**Results for elastic constant C12 and Young's modulus of crystals that contain nitrogen**

The elastic constant C12 and Young's modulus of 10 crystals that contain nitrogen were calculated with MACE-MPA-0 by means of MACE. The values are reported in the table below.

\begin{tabular}{lrr}
\hline
crystal & C12 (GPa) & Young's modulus (GPa) \\
\hline
NbCrMo2N4 (P-3m1) & 262.24 & 448.41 \\
TaN (WC type) & 298.75 & 430.99 \\
Hf5CN4 (I4/m) & 175.06 & 412.79 \\
Si3N4 (P31c) & 135.12 & 335.27 \\
ZrHf5N6 (P4/mmm) & 226.59 & 330.54 \\
ZrTi3NbN5 (I4mm) & 239.53 & 317.91 \\
YSc2AlN4 (R3m) & 115.63 & 312.23 \\
TiNb4VN6 (P3m1) & 189.38 & 264.19 \\
Y4AlN5 (R-3m) & 125.50 & 219.77 \\
Na3LiNb4N8 (R-3m) & 91.89 & 186.93 \\
\hline
\end{tabular}

The values of the Young's modulus extend from 186.93 GPa, obtained for Na3LiNb4N8, up to 448.41 GPa, obtained for NbCrMo2N4. The Young's modulus tends to be higher where the elastic constant C12 is higher. The tendency does not hold for ZrTi3NbN5 and Hf5CN4. Here ZrTi3NbN5 has the higher elastic constant C12 (239.53 GPa, against 175.06 GPa for Hf5CN4), but its Young's modulus, 317.91 GPa, is lower than the 412.79 GPa found for Hf5CN4.